In this exercise we look at 10 crystals that contain tin. Their mean nearest-neighbour distance, formation energy and minimum direct gap were calculated with PBEsol, using VASP, and are listed in the table.

```
crystal              mean nearest-neighbour distance (Å)  formation energy (eV/atom)  minimum direct gap (eV)
ZrSnO4 (Pc)                                       2.0360                       −2.63                      3.1
CeSnO4 (C2/c)                                     2.0810                       −2.57                      1.9
Ti2GeSnO8 (Immm)                                  1.9282                       −2.44                      1.5
BaMgSn2O6 (P4/mmm)                                2.1890                       −1.96                      1.3
Nb2Sn2Pb4O13 (Imm2)                               2.0679                       −1.95                      1.9
MgSnO2 (P3m1)                                     2.0669                       −1.78                      1.2
LaSn2BiO6 (R-3)                                   2.1841                       −1.67                      1.3
Mg4SnTe4Se (R3m)                                  2.9182                       −0.76                      1.1
ZnSnSeS (P3m1)                                    2.4855                       −0.45                      0.7
SnC5N8 (I-4)                                      1.3887                        0.46                      1.2
```

In most cases, a crystal with a larger minimum direct gap has a lower formation energy. Nb2Sn2Pb4O13 goes against this tendency. Its minimum direct gap is larger than that of Ti2GeSnO8 (1.9 eV against 1.5 eV), yet its formation energy, −1.95 eV/atom, is higher than the −2.44 eV/atom of Ti2GeSnO8. The 7 crystals that contain oxygen have a mean formation energy of −2.14 eV/atom. For the others, the mean is −0.25 eV/atom.